Calculated distance to the site's neighbours, change in volume per atom and maximum gap near the Fermi level for point defects in crystals that contain silicon

This table gives calculated values of the distance to the site's neighbours, change in volume per atom and maximum gap near the Fermi level for 19 point defects in crystals that contain silicon, obtained with LDA in CP2K.

| crystal | crystal structure | defect | mean distance to neighbours (Å) | change in volume (%) | max. gap near the Fermi level (eV) |
|---|---|---|---|---|---|
| MgSiO3 | Imm2 | 16.7% Al | 1.87 | 1.59 | 4.644 |
| SiO2 | P4_2/mnm | F-doped, cell of 24 atoms | 1.95 | 4.42 | 4.516 |
| SiC | P6_3mc | 25% N | 1.87 | -1.78 | 1.641 |
| SiH | P-3m1 | Sb-doped, cell of 36 atoms | 1.70 | 1.86 | 1.610 |
| CdSiP2 | I-42d | 25% Ga | 2.40 | -2.14 | 0.677 |
| Si2GeC3 | P3m1 | Ga-doped, cell of 24 atoms | 2.02 | 1.17 | 0.569 |
| Si7SnC8 | R3m | 4.76% Ga | 1.99 | 0.73 | 0.463 |
| Si | R-3m | 3.12% P, −2% biaxial strain in the (111) plane | 2.31 | -0.26 | 0.403 |
| SiGe4 | C2/m | 16.7% Ga | 2.39 | 0.45 | 0.364 |
| Si13Sn | R3 | B-doped, cell of 28 atoms | 2.09 | -3.12 | 0.353 |
| SiGe | zinc blende | 3.7% In | 2.52 | 1.08 | 0.338 |
| Si7Ge | Amm2 | As-doped, cell of 32 atoms | 2.41 | -0.25 | 0.317 |
| Si2GeSn | R3m | P-doped, cell of 28 atoms | 2.49 | -0.36 | 0.295 |
| SiGe3 | C2/m | 4.17% Al | 2.41 | 0.32 | 0.264 |
| Si7GeSn2 | Cm | 7.14% B | 2.14 | -4.33 | 0.248 |
| SiBi4Te7 | P-3m1 | Pb-doped, cell of 48 atoms | 3.15 | -0.54 | 0.241 |
| Si2GeC | I-42d | Sb-doped, cell of 32 atoms | 2.50 | 1.29 | 0.212 |
| Si3Ge4Sn | Amm2 | 12.5% Sb, +2.4% biaxial strain in the (001) plane | 2.64 | 1.64 | 0.208 |
| Si3Ge | Pmma | P-doped, cell of 32 atoms | 2.32 | -0.79 | 0.208 |

In this set of crystals, maximum gap near the Fermi level and change in volume per atom appear to be unrelated. SiC with 25% N and Sb-doped SiH have nearly the same maximum gap near the Fermi level (1.641 eV and 1.610 eV) but clearly different changes in volume per atom (-1.78 % and 1.86 %).